### Crystals of space group P3m1 that contain bromine compared by density, formation energy and lattice parameter a

For 17 crystals of space group P3m1 that contain bromine, we calculated the density, formation energy and lattice parameter a with LDA in SIESTA 5.4.2, and the results are listed in the table. The mean atomic mass in the table is not a calculated result. It follows directly from the chemical formula.

| crystal | mean atomic mass (u) | density (g/cm³) | formation energy (eV/atom) | a (Å) |
|---|---|---|---|---|
| Mg2BrCl3 | 39 | 3.0 | -2.14 | 3.64 |
| Li3Ag3BrF5 | 43 | 6.2 | -2.00 | 3.00 |
| Mg2AsBr | 51 | 3.3 | -0.89 | 4.25 |
| NbBrN | 62 | 6.2 | -0.99 | 3.26 |
| TaNb3Br4N4 | 70 | 7.0 | -0.99 | 3.25 |
| SiSbBr | 77 | 5.0 | -0.10 | 3.93 |
| Be2BiBr | 77 | 5.8 | 0.29 | 4.00 |
| TaNbBr2N2 | 77 | 7.7 | -0.98 | 3.25 |
| Cu2SbBr | 82 | 6.0 | 0.03 | 3.96 |
| CuAgBr2 | 83 | 5.7 | -0.42 | 3.99 |
| Cu5AuBr6 | 83 | 6.2 | -0.33 | 3.90 |
| Ta3NbBr4N4 | 84 | 8.5 | -0.93 | 3.24 |
| Li3Ag3I5Br | 88 | 5.9 | -1.04 | 4.15 |
| TaBrN | 92 | 9.3 | -0.94 | 3.22 |
| Cu2AuBr3 | 94 | 7.0 | -0.32 | 3.83 |
| Zn2BiBr | 105 | 5.9 | 0.01 | 4.52 |
| CuAu2Br2Cl | 109 | 9.3 | -0.09 | 3.59 |

As a rule, the crystals with a higher density have a smaller lattice parameter a, though the rule is not strict. A counterexample is CuAu2Br2Cl, which has a higher density than Li3Ag3BrF5 (9.3 g/cm³ against 6.2 g/cm³) and still a lattice parameter a that is larger (3.59 Å against 3.00 Å). The largest lattice parameter a in the table belongs to Zn2BiBr, at 4.52 Å, and the smallest to Li3Ag3BrF5, at 3.00 Å.